We consider 13 crystals that contain calcium. Their Poisson's ratio, elastic constant C44 and bulk modulus were calculated with MACE 0.3.16 at the MACE-MPA-0 level and are listed below.

\begin{tabular}{lrrrr}
\hline
crystal & structure & Poisson's ratio & C44 (GPa) & bulk modulus (GPa) \\
\hline
Ba3CaRu2S9 & P-3m1 & 0.39 & 16 & 60.9 \\
CaCdO2 & P4/mmm & 0.27 & 54 & 104.7 \\
Ca2AlAgTe4 & I-42m & 0.40 & 8 & 32.3 \\
CaIrSO2 & P4/mmm & 0.33 & 28 & 129.1 \\
CaZn5O6 & P31m & 0.37 & 31 & 115.0 \\
CaHg & CsCl type & 0.26 & 20 & 30.9 \\
CaTiSO2 & P3m1 & 0.34 & 75 & 108.7 \\
BaCaSn2O6 & P4/mmm & 0.26 & 70 & 141.9 \\
Ca2TiReO6 & Fm-3m & 0.34 & 49 & 189.0 \\
CaSeO4 & P6\_222 & 0.29 & 26 & 58.1 \\
CaRu2O6 & P-31m & 0.31 & 23 & 67.8 \\
Ca2AlRuO6 & Fm-3m & 0.30 & 72 & 166.4 \\
SrCaRu2O6 & Fm-3m & 0.36 & 54 & 172.8 \\
\hline
\end{tabular}

Ca2TiReO6 shows the highest bulk modulus in the table (189.0 GPa), while the lowest belongs to CaHg (30.9 GPa). A tendency can be seen in the table: a higher bulk modulus mostly comes with a higher elastic constant C44. An exception is Ca2TiReO6. Its bulk modulus of 189.0 GPa exceeds the 108.7 GPa of CaTiSO2, but its elastic constant C44, 49 GPa, is lower than that of CaTiSO2, 75 GPa. Another case that does not follow the tendency concerns CaIrSO2 and CaCdO2. CaIrSO2 has the higher bulk modulus of the two (129.1 GPa compared with 104.7 GPa), whereas its elastic constant C44 is lower, at 28 GPa compared with 54 GPa for CaCdO2. Separating the 10 crystals that contain oxygen from the others gives mean bulk moduli of 125.4 GPa and 41.4 GPa, respectively.